# Calculated elastic constant C33 and c-axis phonon-limited resistivity at 300 K of crystals of two elements

We calculated elastic constant C33 and c-axis phonon-limited resistivity at 300 K for 8 crystals of two elements with PBEsol. The unnamed code was used for all runs. The results are listed below.

```
crystal,structure,C33 (GPa),c-axis phonon-limited resistivity at 300 K (μΩ cm)
SrPd5,P6/mmm,250,16.0
Nb2W3,R-3m,367,5.1
Ti4Al3,P6/mmm,236,15.7
TaW7,P-4m2,588,16.4
Nb3Al5,P4/mmm,199,83.5
ZnPt,P4/mmm,241,2.4
ZrH2,I4/mmm,156,12.3
RhRu3,P-6m2,657,10.5
```

For these crystals, the elastic constant C33 and the c-axis phonon-limited resistivity at 300 K appear unrelated. The c-axis phonon-limited resistivity at 300 K ranges from 2.4 μΩ cm for ZnPt to 83.5 μΩ cm for Nb3Al5.